We computed change in volume per atom, density of states near the Fermi level and distance to the site's neighbours with PBE in VASP for 9 point defects in crystals that contain tungsten, and the table gives the results.

| crystal | crystal structure | defect | change in volume (%) | DOS within 0.4 eV of the Fermi level (states/eV per atom) | mean distance to neighbours (Å) |
|---|---|---|---|---|---|
| Al10WMo | P312 | In-doped, cell of 36 atoms | 1.41 | 0.19 | 2.86 |
| W3MoSi8 | Pmmm | In-doped, cell of 24 atoms | 2.87 | 0.20 | 2.73 |
| W3Si4Ge2 | I4/mmm | 10% Al | -0.08 | 0.20 | 2.68 |
| W2MoC3 | P-6m2 | B-doped, cell of 24 atoms | 0.72 | 0.24 | 2.23 |
| NbWCN | Pmm2 | 25% Bi | 6.34 | 0.27 | 2.43 |
| Ti4WC5 | R-3m | 25% Nb | 2.11 | 0.32 | 2.22 |
| TiWSi2 | P-6m2 | 25% Ga | 1.54 | 0.59 | 2.85 |
| NbVW2 | P2/m | 25% Re | -1.17 | 0.64 | 2.73 |
| TiCu4W | F-43m | 25% Ta | 0.99 | 1.08 | 2.90 |

For the distance to the site's neighbours, the extremes are TiCu4W with 25% Ta (2.90 Å) and Ti4WC5 with 25% Nb (2.22 Å). There is no obvious pattern linking the density of states near the Fermi level to the distance to the site's neighbours in these results. A mean distance to the site's neighbours of 2.29 Å holds for the 3 crystals that contain carbon, while the rest average 2.79 Å.